Below are the work function and net spin moment per atom of 12 films with (110) faces. The calculations used PBE as implemented in CP2K.

\begin{tabular}{lrrrr}
\hline
crystal & crystal structure & film & work function (eV) & net moment per atom (μB) \\
\hline
MnO(110) & rock salt & 9.4 Å & 3.369 & 2.4 \\
AlFe3(110) & Fm-3m & 8.1 Å & 4.726 & 1.8 \\
Al2Fe3Ni5(110) & – & 9 Å, Al at the surface & 4.428 & 1.0 \\
CoMoSi(110) & half-Heusler & 3.9 Å & 4.301 & 0.1 \\
Fe2CoAu(110) & Pmmm & 8.7 Å & 4.699 & 1.9 \\
MnPtSb(110) & – & 11 Å, Mn at the surface & 4.549 & 1.4 \\
Mn3Pt5Re2Sb5(110) & – & 11 Å, Re at the surface & 4.752 & 1.1 \\
Sc2Mn3Pt5Sb5(110) & – & 11 Å, Sc at the surface & 4.011 & 0.8 \\
MnGa(110) & P4/mmm & 9.6 Å & 4.668 & 1.5 \\
MnFeCoPt(110) & P4mm & 4.1 Å & 4.714 & 2.3 \\
Mn2FeCo(110) & F-43m & 4.0 Å & 4.410 & 3.0 \\
Fe2CoNi(110) & P4/mmm & 4.1 Å & 4.361 & 2.1 \\
\hline
\end{tabular}

No clear trend links the work function to the net spin moment per atom across these crystals. The net spin moment per atom ranges from 0.1 μB for CoMoSi(110) to 3.0 μB for Mn2FeCo(110). Averaged over the 6 crystals that contain iron, the net spin moment per atom is 2.0 μB. For the rest it is 1.2 μB.